### Bulk modulus, band gap, mean nearest-neighbour distance and density of crystals that contain aluminium

The bulk modulus, band gap, mean nearest-neighbour distance and density shown here were calculated for 6 crystals that contain aluminium with GPAW 26.7.0 at the PBE level.

```
crystal,bulk modulus (GPa),band gap (eV),mean nearest-neighbour distance (Å),density (g/cm³)
AlGaInAs3 (Imm2),59.3,0.297,2.53,4.729
AlAg3 (Cu3Au type),98.2,0.000,2.89,8.491
Cs2AlAgBr6 (Fm-3m),22.3,1.181,2.86,4.460
Li2Al2SeS3 (Pm),33.7,1.571,2.27,2.366
AlGa2SbAs2 (P3m1),57.2,0.000,2.52,4.663
TaMnAlCo (F-43m),212.6,0.149,2.58,10.151
```

Density and band gap mostly change in opposite directions, with higher densities going along with smaller band gaps. TaMnAlCo and AlGa2SbAs2 go against this. TaMnAlCo has the higher density (10.151 g/cm³ against 4.663 g/cm³), yet its band gap, 0.149 eV, is larger than that of AlGa2SbAs2, 0.000 eV.